## Computed band gap and formation energy for crystals of space group Imma that contain lead

The table below collects the band gap and formation energy for 10 crystals of space group Imma that contain lead, computed with PBE in VASP 6.6.1.

| crystal | band gap (eV) | formation energy (eV/atom) |
|---|---|---|
| LuGaPb | 0.00 | -0.164 |
| YZnPb | 0.00 | -0.245 |
| Pb2TeS | 0.00 | -0.269 |
| PdPbO2 | 0.00 | -0.826 |
| BaPbO3 | 0.19 | -1.692 |
| Pb2TeSe | 0.24 | -0.481 |
| Pb2SeS | 0.37 | -0.551 |
| SrPbO3 | 0.45 | -1.720 |
| PbTiO3 | 1.58 | -2.302 |
| HfPbO3 | 2.26 | -2.583 |

On average, the 5 crystals that contain oxygen come to a band gap of 0.90 eV, while the remaining crystals average 0.12 eV. Most of the time, the crystal with the higher formation energy is the one with the smaller band gap. Not every pair fits. With -0.481 eV/atom, Pb2TeSe has a higher formation energy than PdPbO2 (-0.826 eV/atom), and still its band gap of 0.24 eV is larger than that of PdPbO2, 0.00 eV.